Below are the maximum atomic spin moment and change in volume per atom of 7 point defects in crystals that contain vanadium. All values come from rev-vdW-DF2 calculations run in VASP.

| crystal | crystal structure | defect | max. spin moment of an atom (μB) | change in volume (%) |
|---|---|---|---|---|
| VMoTe4 | P-6m2 | 25% Sb | 0.7 | -3.5 |
| VClO | Pmmn | 25% Co | 2.3 | -1.6 |
| VWSe2S2 | P3m1 | N-doped, cell of 24 atoms | 0.7 | -0.9 |
| VCuO4 | Imma | 25% Cr | 0.2 | -0.6 |
| VSnSe2S2 | P-3m1 | Sb-doped, cell of 24 atoms | 1.2 | 0.6 |
| VWS4 | P-6m2 | Ta-doped, cell of 24 atoms | 0.7 | 1.8 |
| HfVTe4 | P2/m | Bi-doped, cell of 24 atoms | 1.4 | 5.4 |

The change in volume per atom and the maximum atomic spin moment appear unrelated in this table, at least in any clear way. The largest maximum atomic spin moment in the table belongs to VClO with 25% Co (2.3 μB), and the smallest to VCuO4 with 25% Cr (0.2 μB).